We computed the Poisson's ratio, formation energy, Debye temperature and shear modulus of 11 crystals that contain aluminium with PBEsol in VASP 6.6.1. The values are listed below.

```
crystal,structure,Poisson's ratio,formation energy (eV/atom),elastic Debye temperature (K),shear modulus (GPa)
AlAgTe2,Amm2,0.3777,-0.198,164.6,12.46
CsAlF4,I-4m2,0.3257,-3.278,174.2,6.66
Al2GaAsN2,I-4m2,0.3142,-0.564,489.7,56.06
Al3In3SbAs4P,Cm,0.2883,-0.266,289.0,31.12
Ti4Al3Cu,I4/mmm,0.2854,-0.333,493.8,62.26
Al2SbP,Pmm2,0.2720,-0.285,364.5,35.75
Al3RhRu2,P-3m1,0.2648,-0.813,543.8,122.12
BaTaAlPbO6,F-43m,0.2644,-2.716,488.7,101.57
Al3BAs2P2,Pm,0.2575,-0.288,488.3,51.36
SrAl2As2,P6_3/mmc,0.2327,-0.650,354.8,38.59
BaAlGe,P-6m2,0.1965,-0.506,299.7,36.16
```

Looking down the table, one sees that the shear modulus mostly follows the Debye temperature: crystals with a higher Debye temperature usually have a higher shear modulus. The trend does not hold for CsAlF4 and AlAgTe2. Although CsAlF4 has the higher Debye temperature of the two (174.2 K against 164.6 K), its shear modulus is lower than that of AlAgTe2 (6.66 GPa against 12.46 GPa).